**Computed mean nearest-neighbour distance, Poisson's ratio and longitudinal speed of sound of crystals that contain lead**

We calculate the mean nearest-neighbour distance, Poisson's ratio and longitudinal speed of sound of 19 crystals that contain lead with MACE-MPA-0, using MACE 0.3.16, and collect the results below.

| crystal | mean nearest-neighbour distance (Å) | Poisson's ratio | longitudinal speed of sound (km/s) |
|---|---|---|---|
| SrGe2PbO6 (R-3m) | 2.098 | 0.2484 | 6.2 |
| Ba3Zr2PbO9 (P-3m1) | 2.305 | 0.2702 | 5.9 |
| Ba2Sn3PbO9 (P4/mmm) | 2.248 | 0.2520 | 5.7 |
| Ba2GePbO6 (P4/mmm) | 2.183 | 0.2545 | 5.3 |
| Si4Ge3SnPb3C5 (Pm) | 2.100 | 0.3342 | 4.1 |
| TiNbPb2O6 (Pmm2) | 2.041 | 0.2844 | 4.0 |
| CeNi4Pb (Cmmm) | 2.551 | 0.3340 | 4.0 |
| ZrTi2Pb3O9 (Cmm2) | 2.022 | 0.2904 | 4.0 |
| Sc2CoPb (P4/mmm) | 2.827 | 0.3170 | 3.9 |
| CaPbSe2 (R-3m) | 3.026 | 0.2546 | 3.7 |
| InPbS2 (P4/mmm) | 2.929 | 0.3306 | 3.6 |
| NaLi2Pb (Heusler) | 3.061 | 0.2210 | 3.5 |
| InPbSe2 (P4/mmm) | 3.039 | 0.3272 | 3.2 |
| MnPbTe2 (C2/m) | 3.026 | 0.3147 | 3.1 |
| Si2Ge3Pb2C (Pmm2) | 2.255 | 0.4081 | 2.9 |
| LaPb2Bi (P4/mmm) | 3.457 | 0.3700 | 2.6 |
| GeSn2Pb3 (Imm2) | 2.814 | 0.3710 | 2.3 |
| GaPb2 (I4/mmm) | 3.216 | 0.4123 | 2.3 |
| ThPbI2Br4 (Cc) | 2.934 | 0.2780 | 1.9 |

LaPb2Bi has the largest mean nearest-neighbour distance in the table, at 3.457 Å, and ZrTi2Pb3O9 the smallest, at 2.022 Å. In general, where the mean nearest-neighbour distance is larger, the longitudinal speed of sound is lower. The trend fails for NaLi2Pb against GeSn2Pb3: NaLi2Pb leads in mean nearest-neighbour distance (3.061 Å against 2.814 Å), but its longitudinal speed of sound is higher (3.5 km/s against 2.3 km/s). Ba3Zr2PbO9 also breaks the pattern. It has the larger mean nearest-neighbour distance (2.305 Å against 2.041 Å for TiNbPb2O6), yet its longitudinal speed of sound is higher (5.9 km/s against 4.0 km/s). SrGe2PbO6 and Si4Ge3SnPb3C5 share almost the same mean nearest-neighbour distance (2.098 Å, 2.100 Å) and still differ clearly in longitudinal speed of sound (6.2 km/s, 4.1 km/s). Calculations of this kind do not show whether all of these crystals can be made, and some of them exist only on paper.